### Computed effective electron mass, effective hole mass and band gap for crystals that contain zinc

Each row holds one of 6 crystals that contain zinc, together with its effective electron mass, effective hole mass and band gap. The values come from r2SCAN calculations run in GPAW. These calculations start from structures that had already been relaxed with PBEsol.

| crystal | structure | electron mass (mₑ) | hole mass (mₑ) | band gap (eV) |
|---|---|---|---|---|
| ZnGeSeC | I2_12_12_1 | 0.334 | 0.20 | 0.31 |
| ZnPbO2 | P4/nmm | 0.293 | 0.80 | 0.69 |
| Zn2TeS | P3m1 | 0.183 | 0.30 | 0.77 |
| Mg3Zn2CdTe6 | P3m1 | 0.148 | 0.40 | 1.69 |
| MgZn2Te3 | P3m1 | 0.136 | 0.28 | 1.96 |
| ZnS | P6_3mc | 0.201 | 0.44 | 2.83 |

Of all entries, ZnS has the largest band gap (2.83 eV) and ZnGeSeC the smallest (0.31 eV). On the whole, band gap and effective electron mass move in opposite directions: where the band gap is larger, the effective electron mass tends to be smaller. For ZnS and Mg3Zn2CdTe6 the tendency is reversed: band gap 2.83 eV against 1.69 eV, effective electron mass 0.201 mₑ against 0.148 mₑ, so ZnS has the larger band gap but the larger effective electron mass.